### Density and volume per atom of crystals of three elements

We calculate the density and volume per atom of 15 crystals of three elements with MACE-MPA-0+D3(BJ), using MACE 0.3.16, and collect the results below. We take the mean atomic mass from the formula. It is not a calculation result.

```
crystal           mean atomic mass (u)  density (g/cm³)  volume per atom (Å³)
LiH2N (P4_2/ncm)                  5.74              1.3                   7.4
Cs2BrCl (P4/mmm)                 95.29              4.2                  37.6
CsBaI3 (Pnma)                   130.19              4.5                  48.3
MgSnO3 (P4mm)                    38.20              4.7                  13.6
GaAlN2 (Pm)                      31.18              4.7                  10.9
Y2Te2S (R-3m)                    93.01              5.3                  29.4
Ga2TeSe (Cm)                     86.50              5.3                  26.9
MgSnO2 (Amm2)                    43.75              5.4                  13.5
InAlN2 (Pmn2_1)                  42.45              5.5                  12.7
GdScO3 (Pnma)                    50.04              6.7                  12.5
YBiTe3 (R3m)                    136.14              6.8                  33.3
BiSbTe3 (P2_1/m)                142.71              7.2                  32.8
LaLuO3 (C2/m)                    72.38              8.5                  14.2
LuTaO4 (P-42_1m)                 69.99              9.1                  12.7
Lu2MgO4 (I4/mmm)                 62.61              9.2                  11.2
```

CsBaI3 has the largest volume per atom in the table, at 48.3 Å³, and LiH2N the smallest, at 7.4 Å³. The mean atomic mass and the volume per atom mostly increase together across the table. One exception is Lu2MgO4 compared with MgSnO3. Its mean atomic mass is higher (62.61 u against 38.20 u), while its volume per atom is smaller (11.2 Å³ against 13.6 Å³). The mean volume per atom is 12.9 Å³ over the 6 crystals that contain oxygen and 26.6 Å³ over the others.